On the substitution energy and density of states near the Fermi level of point defects in crystals that contain silicon

Calculations with PBEsol in VASP gave the substitution energy and density of states near the Fermi level of 11 point defects in crystals that contain silicon, which are collected in the table below.

| crystal | crystal structure | defect | substitution energy (eV) | DOS within 0.4 eV of the Fermi level (states/eV per atom) |
|---|---|---|---|---|
| ZrTiSi2 | Pmn2_1 | Ge-doped, cell of 32 atoms | 0.330 | 0.37 |
| LaFeSi | P4/nmm | Zn-doped, cell of 24 atoms | 0.740 | 0.78 |
| Hf2TiVSi4 | Pm | Mo-doped, cell of 32 atoms | 0.202 | 0.50 |
| W2MoSi4Ge2 | Cm | Al-doped, cell of 27 atoms | 0.193 | 0.20 |
| V3Si | Pm-3n | Sb-doped, cell of 32 atoms | 1.121 | 1.20 |
| TiSi2 | Cmcm | Ge-doped, cell of 30 atoms | 0.330 | 0.29 |
| Pt2MoSi3 | Pmc2_1 | As-doped, cell of 24 atoms | 1.151 | 0.24 |
| La2CuAgSi2 | P-6m2 | In-doped, cell of 24 atoms | -0.171 | 0.68 |
| CoSi2 | I4/mmm | Zn-doped, +1% biaxial strain in the (001) plane, cell of 24 atoms | 1.370 | 0.42 |
| NbSiC2 | P3m1 | W-doped, cell of 32 atoms | 0.624 | 0.34 |
| NiSi2 | fluorite | Sb-doped, cell of 24 atoms | 1.822 | 0.31 |

The values did not reveal any clear connection between the substitution energy and the density of states near the Fermi level. Each defect was neutral, and its energy was defined for atoms exchanged with the pure elements.